This screening covered 9 films that contain platinum. Their surface energy, work function and mean nearest-neighbour distance were computed with r2SCAN in VASP and are collected in the table.

| crystal | crystal structure | film | surface energy (J/m²) | work function (eV) | mean nearest-neighbour distance (Å) |
|---|---|---|---|---|---|
| HfPtSi2(010) | Pmn2_1 | 11.4 Å | 1.80 | 3.94 | 2.494 |
| MgAlPt2(001) | P2_1 | 5.0 Å | 1.31 | 4.12 | 2.564 |
| Ti2PdPtSi2(100) | Pmn2_1 | 5.7 Å | 2.37 | 4.53 | 2.453 |
| MnPt(110) | P4/mmm | 10.1 Å | 1.84 | 4.54 | 2.671 |
| PtIrSi2(100) | Pmn2_1 | 7.1 Å | 2.06 | 4.95 | 2.337 |
| PtRu(11-20) | WC type | 5.5 Å | 2.49 | 4.96 | 2.560 |
| Ni2PtSi4(11-20) | R-3m | 7.3 Å | 1.67 | 4.97 | 2.297 |
| Cu2AgPt(110) | Pmm2 | 4.4 Å | 1.35 | 5.03 | 2.591 |
| Pt2Si(10-10) | P-62m | 5.6 Å | 1.67 | 5.22 | 2.370 |

The mean nearest-neighbour distance and the work function appear to vary independently here. The largest work function in the table, 5.22 eV, is found for Pt2Si(10-10). At the other end, HfPtSi2(010) has the smallest work function, 3.94 eV.